# Calculated density, density of states near the Fermi level and volume per atom of crystals that contain silicon

Here we look at 11 crystals that contain silicon. Their density, density of states near the Fermi level and volume per atom, as listed below, are results of calculations with PBEsol, performed in Quantum ESPRESSO.

| crystal | structure | density (g/cm³) | DOS within 0.2 eV of the Fermi level (states/eV per atom) | volume per atom (Å³) |
|---|---|---|---|---|
| TiCoSi4 | Amm2 | 4.77 | 0.56 | 12.72 |
| ZrTi2VSi4 | Pmm2 | 4.85 | 0.56 | 14.99 |
| CaIrSi3 | I4mm | 6.15 | 0.37 | 17.08 |
| BeCo2Si | Heusler | 6.89 | 0.38 | 9.34 |
| Ni3RuSi3Ge | R3 | 7.62 | 0.36 | 11.82 |
| MnFe2Si | Heusler | 7.69 | 0.99 | 10.51 |
| CoPdSiGe | P4mm | 8.40 | 0.57 | 13.15 |
| TaNbSi2 | Pmm2 | 8.76 | 0.38 | 15.64 |
| Pd2Si | antifluorite | 8.84 | 0.58 | 15.09 |
| PdIrSi2 | Pmn2_1 | 10.31 | 0.18 | 14.29 |
| PtMoSi | half-Heusler | 10.53 | 1.24 | 16.77 |

The density of states near the Fermi level ranges from 0.18 states/eV per atom for PdIrSi2 to 1.24 states/eV per atom for PtMoSi. For the crystals listed, density and density of states near the Fermi level appear to be unrelated. A similar density does not imply a similar density of states near the Fermi level, as Ni3RuSi3Ge (7.62 g/cm³, 0.36 states/eV per atom) and MnFe2Si (7.69 g/cm³, 0.99 states/eV per atom) show.